**Mean nearest-neighbour distance and density of crystals that contain silicon**

Below are 12 crystals that contain silicon. The mean nearest-neighbour distance and density shown for them are PBEsol results from the unnamed code. One column is different. The mean atomic mass comes from the formula, not from the calculations.

| crystal | mean nearest-neighbour distance (Å) | mean atomic mass (u) | density (g/cm³) |
|---|---|---|---|
| VSiN2F2 (Pm) | 1.688 | 24.17 | 3.070 |
| Si3N4 (I-43d) | 1.747 | 20.04 | 3.465 |
| SiB6 (Pm-3m) | 1.843 | 13.28 | 2.219 |
| Ni8Si7Ge (Cm) | 2.271 | 46.17 | 6.405 |
| Co3Mo3Si2Ge2 (Pm) | 2.308 | 66.61 | 8.056 |
| ZrHf3Si2C2 (Pm) | 2.335 | 88.36 | 10.491 |
| Cd2Cu4Si2TeSe7 (Cm) | 2.380 | 75.97 | 5.517 |
| Rh2SiGe (Pmc2_1) | 2.423 | 76.63 | 8.998 |
| SiGeSn2 (P2_1/m) | 2.500 | 84.53 | 5.068 |
| CoWMo2Si8 (Immm) | 2.533 | 54.95 | 7.039 |
| Hf3TaSiGe (Ama2) | 2.685 | 136.19 | 12.733 |
| Zr3Si (P4_2/n) | 2.740 | 75.44 | 6.270 |

The mean atomic mass and the density tend to move together. A higher mean atomic mass usually comes with a higher density. There can be exceptions. SiGeSn2 and Co3Mo3Si2Ge2 break the pattern. The mean atomic mass of SiGeSn2 is higher: 84.53 u against 66.61 u. But its density is lower: 5.068 g/cm³ against 8.056 g/cm³. Compare SiGeSn2 with Co3Mo3Si2Ge2. The atoms of SiGeSn2 weigh more on average. But they have more room each: 27.7 Å³ versus 13.7 Å³. Since density is mass per atom over volume per atom, that volume wins out. So SiGeSn2 ends up less dense. Here is another exception. Cd2Cu4Si2TeSe7 has the higher mean atomic mass, 75.97 u against 54.95 u for CoWMo2Si8. Still, its density is lower: 5.517 g/cm³ against 7.039 g/cm³. Cd2Cu4Si2TeSe7 has the heavier atoms, yet it is less dense than CoWMo2Si8. The reason is that its atoms take up more room. Its volume per atom is 22.9 Å³, against 13.0 Å³ for CoWMo2Si8. Density is mean atomic mass over volume per atom. So the extra volume outweighs the extra mass. Take the 5 crystals that contain germanium as one group. Their density averages 8.252 g/cm³. Everything else averages 5.439 g/cm³. In the table, Hf3TaSiGe has the highest density. That value is 12.733 g/cm³. At the other end sits SiB6, with 2.219 g/cm³.